Band gap, formation energy, density and effective hole mass for a set of crystals of four elements

For this exercise we computed the band gap, formation energy, density and effective hole mass of 9 crystals of four elements with PBEsol, using VASP, and collected the results in the following table.

```
crystal      structure  band gap (eV)  formation energy (eV/atom)  density (g/cm³)  hole mass (mₑ)
Ca2HfPtO6         C2/m            1.4                      -2.566             7.74             2.7
LaSc2GaO6           R3            4.3                      -3.164             5.50             1.7
Ca3LaTa3O12        R3m            3.1                      -3.125             6.91             1.3
Mg3CdH5F3         Amm2            2.6                      -1.286             3.13             1.0
La4Hf3TiO14       R-3m            3.3                      -3.623             7.58             0.7
MgTiAl2O6       P4/mmm            0.5                      -2.481             3.96             0.7
Sr2Sb2S3O2        C2/m            1.0                      -1.603             4.73             0.5
AlGa2In3N6        Amm2            0.4                      -0.103             7.52             0.5
MgSnPbS3          I4mm            0.5                      -0.771             5.39             0.2
```

Of all the crystals here, Ca2HfPtO6 has the largest effective hole mass (2.7 mₑ), while MgSnPbS3 has the smallest (0.2 mₑ). If you plot the effective hole mass against the band gap, most points follow a rising trend, so a larger band gap usually means a larger effective hole mass.

Not every pair follows the trend. Compare La4Hf3TiO14 and Ca2HfPtO6: the band gap is 3.3 eV for La4Hf3TiO14 and 1.4 eV for Ca2HfPtO6, while the effective hole mass is 0.7 mₑ and 2.7 mₑ, so here the effective hole mass is smaller for the crystal whose band gap is larger. A mean effective hole mass of 1.3 mₑ is found for the 6 crystals that contain oxygen, against 0.6 mₑ for all the others.